The table below lists band gaps for 12 crystals that contain caesium, calculated with LDA in FLEUR MaX-R8.1. Geometries come from an earlier relaxation with PBE. The mean atomic mass column is derived from the formula and was not calculated.

\begin{tabular}{lrrr}
\hline
crystal & structure & mean atomic mass (u) & band gap (eV) \\
\hline
CsCl & rock salt & 84.2 & 4.414 \\
CsPbF3 & cubic perovskite & 79.4 & 2.771 \\
CsPbCl3 & cubic perovskite & 89.3 & 1.992 \\
CsLuS2 & R-3m & 93.0 & 1.890 \\
CsPbBr3 & cubic perovskite & 116.0 & 1.622 \\
CsPbI3 & cubic perovskite & 144.2 & 1.377 \\
CsSnBr3 & cubic perovskite & 98.3 & 0.570 \\
CsAu3PCl & P3m1 & 131.7 & 0.498 \\
Cs2O & R-3m & 93.9 & 0.410 \\
Cs2AlCuBr6 & Fm-3m & 83.6 & 0.000 \\
CsRb & P4/mmm & 109.2 & 0.000 \\
CsCuCl3 & P6\_3/mmc & 60.6 & 0.000 \\
\hline
\end{tabular}

Going down the group gives a falling band gap at every step: CsPbF3 2.771 eV, CsPbCl3 1.992 eV, CsPbBr3 1.622 eV, CsPbI3 1.377 eV. In this table, band gap and mean atomic mass show no clear relation.